Table of Poisson's ratio and maximum zone-centre phonon frequency without LO shift for crystals that contain gallium

The table below lists Poisson's ratio and maximum zone-centre phonon frequency without LO shift for 12 crystals that contain gallium, calculated with PET-OMat-S+D3(BJ) in UPET 0.3.1.

```
crystal,Poisson's ratio,"max. phonon at Γ, no LO shift (cm⁻¹)"
GaCuI4 (C2/m),0.279,180
Ga5AsP4 (Imm2),0.244,384
GaInN2 (P3m1),0.273,641
Ga4Sb2AsP (I-42m),0.250,324
Ga5InSe4S2 (Cm),0.255,317
Ga3Se2S (Cm),0.240,329
GaIn2Sb3 (I-4m2),0.299,201
GaIn3Se4 (Cm),0.273,250
GaIn2As2P (I-4m2),0.298,312
Ga2In3Sb2As3 (R3m),0.294,247
GaN (zinc blende),0.245,529
AlGa4In2Sb7 (Imm2),0.275,325
```

Crystals with a higher maximum zone-centre phonon frequency without LO shift tend to have a lower Poisson's ratio, though not in every case. Compare GaInN2 and Ga3Se2S: maximum zone-centre phonon frequency without LO shift 641 cm⁻¹ and 329 cm⁻¹, Poisson's ratio 0.273 and 0.240. Here the crystal with the higher maximum zone-centre phonon frequency without LO shift has the higher Poisson's ratio, against the trend. Taking the 7 crystals that contain indium separately, their mean Poisson's ratio comes to 0.281, while the others average 0.252.